## Table of ionisation energy and band gap for films with (110) faces

The following table contains calculated ionisation energy and band gap for 11 films with (110) faces. The calculations were done with r2SCAN+D3(BJ) in GPAW. Prior to these calculations, the crystal structures were relaxed with PBEsol.

```
crystal,crystal structure,film,ionisation energy (eV),band gap (eV)
BaO(110),rock salt,11.7 Å,2.7,2.0
GaCuSe2(110),I-42d,7.9 Å,5.3,1.4
Cd2TeSe(110),–,"9 Å, Te at the surface",5.4,1.6
SiC(110),zinc blende,"4.6 Å, H-capped",5.5,3.1
CsBr(110),CsCl type,6.0 Å,5.5,4.8
GaP(110),–,"10 Å, P at the surface",5.6,1.2
BP(110),zinc blende,11.2 Å,5.7,0.5
GaAgTe2(110),I-42d,4.5 Å,5.8,2.1
LiI(110),–,"10 Å, Li at the surface",5.9,4.3
CdSe(110),–,"9 Å, Se at the surface",6.0,1.8
Li3Ag2I5(110),–,"10 Å, Ag at the surface",6.1,2.3
```

Of the crystals in the table, Li3Ag2I5(110) has the highest ionisation energy (6.1 eV) and BaO(110) the lowest (2.7 eV). The band gaps show no clear dependence on the ionisation energies in this table. A similar ionisation energy does not imply a similar band gap, as CsBr(110) and GaP(110) show: their ionisation energies are 5.5 eV and 5.6 eV, their band gaps 4.8 eV and 1.2 eV.